### Crystals that contain oxygen: minimum direct gaps

I calculated the minimum direct gaps for 11 crystals that contain oxygen with LDA+U, using Quantum ESPRESSO, and put the results in the table below. The structures themselves come from an earlier relaxation with PBEsol, not with the method used here. The mean atomic mass isn't a calculated result. It follows directly from the formula.

| crystal | structure | minimum direct gap (eV) | mean atomic mass (u) |
|---|---|---|---|
| VInSi2O8 | I-4m2 | 1.26 | 29 |
| CrFeO3 | R32 | 1.58 | 31 |
| BaTi2O5 | C2 | 2.89 | 39 |
| CuSbSe2O8 | Pm | 0.89 | 39 |
| Sr2ZrTiO6 | P4mm | 2.71 | 41 |
| ScInCu2O4 | C2/m | 1.78 | 44 |
| YCuO2 | R-3m | 3.36 | 46 |
| Zr3HfO8 | C222 | 4.00 | 48 |
| ZrHf2TiO8 | P-42m | 3.62 | 52 |
| KHfTiBiO6 | F-43m | 1.26 | 57 |
| BaSrPb2O6 | Imm2 | 0.38 | 74 |

I don't see any clear relation between the mean atomic mass and the minimum direct gap in this table. The minimum direct gap ranges from 0.38 eV for BaSrPb2O6 up to 4.00 eV for Zr3HfO8. The mean minimum direct gap is 3.44 eV among the 3 crystals that contain zirconium and 1.68 eV among the remaining ones.